## Density and Poisson's ratio for a set of crystals of three elements

This table covers 21 crystals of three elements. For each, it gives the density and Poisson's ratio, calculated with PBEsol in VASP 6.6.1.

| crystal | structure | density (g/cm³) | Poisson's ratio |
|---|---|---|---|
| ZrHf3N4 | Pm-3m | 12.386 | 0.2521 |
| Ta2Al3Pt | R-3m | 11.534 | 0.2375 |
| HfSiSe | P4/nmm | 9.013 | 0.2201 |
| Pb2SeS | Pmmn | 8.056 | 0.2684 |
| CsAu3S2 | P-3m1 | 7.642 | 0.2987 |
| GaTlTe2 | I4/mcm | 7.457 | 0.2606 |
| Cd2HgTe3 | I-4m2 | 6.510 | 0.3485 |
| Fe2SeS3 | Pm | 5.772 | 0.1913 |
| Sr3CdO4 | Pm-3m | 5.718 | 0.2537 |
| SrCrO2 | P4/mmm | 5.378 | 0.2648 |
| NaCdSb | P4/nmm | 5.306 | 0.3199 |
| K2AuSb | Cmcm | 5.021 | 0.2997 |
| Si5Sn2Pb | Cmm2 | 4.790 | 0.2747 |
| CsPbBr3 | cubic perovskite | 4.758 | 0.3208 |
| CaY2Se4 | P2/m | 4.620 | 0.2274 |
| TiAl3N4 | Pm-3m | 4.434 | 0.1943 |
| Si4GeSn3 | P-43m | 4.412 | 0.2413 |
| Sc4AlN5 | C2/m | 4.311 | 0.2063 |
| Mg4Ta2S9 | P-3c1 | 4.209 | 0.3945 |
| AlB3N4 | P-43m | 3.442 | 0.1957 |
| Si2N2O | Imm2 | 2.753 | 0.1984 |

Poisson's ratio and density vary without a clear pattern across the table.